**Elastic constant C12 and volume per atom in crystals of three elements**

Calculations with PET-OMat-S in UPET 0.3.1 gave the elastic constant C12 and volume per atom of 12 crystals of three elements. The table shows the results.

| crystal | C12 (GPa) | volume per atom (Å³) |
|---|---|---|
| Co2NiRu (P-6m2) | 135.7 | 11.752 |
| Ga5As4N (R3m) | 56.6 | 21.325 |
| AuPd2Ge (Heusler) | 136.9 | 16.262 |
| Mg3Ag2S4 (P-43m) | 42.2 | 22.711 |
| Ga3SbAs2 (P3m1) | 31.0 | 25.877 |
| Co2Cu2Ag (R-3m) | 114.9 | 12.743 |
| Mn3FeNi4 (P4/mmm) | 69.0 | 12.004 |
| KCoO4 (I4_1/a) | 12.3 | 16.705 |
| In2CoCu (Heusler) | 94.9 | 16.083 |
| CaZnSn2 (P4/mmm) | 40.8 | 24.682 |
| Ti2NiW (P4/mmm) | 166.2 | 14.874 |
| Ru6SiGe (R-3m) | 245.4 | 14.039 |

Crystals with a larger volume per atom mostly have a lower elastic constant C12. An exception is AuPd2Ge. Its volume per atom of 16.262 Å³ is larger than the 12.004 Å³ of Mn3FeNi4. Its elastic constant C12 of 136.9 GPa is higher than the 69.0 GPa of Mn3FeNi4. The elastic constant C12 ranges from 12.3 GPa for KCoO4 to 245.4 GPa for Ru6SiGe.